### A comparison of minimum direct gap, ionisation energy and electron affinity across films with (0001) faces

For this report I calculated the minimum direct gap, ionisation energy and electron affinity of 16 films with (0001) faces, using PBE in CP2K 2026.2, and the results are gathered in the table below. Before these calculations, the structures were relaxed using a different method, PBEsol.

```
crystal           crystal structure                    film  minimum direct gap (eV)  ionisation energy (eV)  electron affinity (eV)
RbMo3Te3(0001)               P6_3/m                   9.1 Å                     0.20                   4.261                     4.1
Sn3N4(0001)                  P6_3/m                   6.9 Å                     0.25                   5.323                     5.1
Na3Sb(0001)                P6_3/mmc                   4.7 Å                     0.65                   2.801                     2.2
Sr3AlN3(0001)                P6_3/m                  13.3 Å                     0.65                   3.324                     2.7
Sr3GaN3(0001)                P6_3/m                   8.1 Å                     0.88                   3.395                     2.6
In2O3(0001)                    R-3c                   4.9 Å                     1.25                   5.631                     4.4
Si15As2N18(0001)                  –  7 Å, As at the surface                     1.28                   5.335                     4.1
Si15P2N18(0001)                   –   7 Å, P at the surface                     1.74                   5.943                     4.5
GaInO3(0001)                    R-3                  14.1 Å                     1.75                   6.259                     4.5
YGa3O6(0001)                      –   9 Å, Y at the surface                     1.84                   2.428                     0.8
GeO2(0001)                   P3_221                   7.6 Å                     2.81                   8.186                     5.4
Ga2O3(0001)                    R-3c                   9.0 Å                     2.94                   7.024                     4.1
MgTiO3(0001)                    R-3                   9.2 Å                     3.72                   5.918                     2.2
SiO2(0001)                   P3_221                   7.3 Å                     3.90                   8.581                     4.7
Sc2O3(0001)                   P-3m1                  16.7 Å                     4.02                   6.976                     3.3
LaCl3(0001)                  P6_3/m                   4.3 Å                     5.30                   8.346                     3.1
```

Of the crystals in the table, LaCl3(0001) has the largest minimum direct gap (5.30 eV) and RbMo3Te3(0001) has the smallest minimum direct gap (0.20 eV). On the whole, crystals with a larger minimum direct gap also have a higher ionisation energy, although the pattern is not perfect. One exception concerns YGa3O6(0001) and Sn3N4(0001). The minimum direct gap is larger for YGa3O6(0001) (1.84 eV) than for Sn3N4(0001) (0.25 eV), while the ionisation energy of YGa3O6(0001), at 2.428 eV, is lower than that of Sn3N4(0001), at 5.323 eV. The 5 crystals that contain nitrogen have a mean minimum direct gap of 0.96 eV, whereas the others have a mean of 2.58 eV.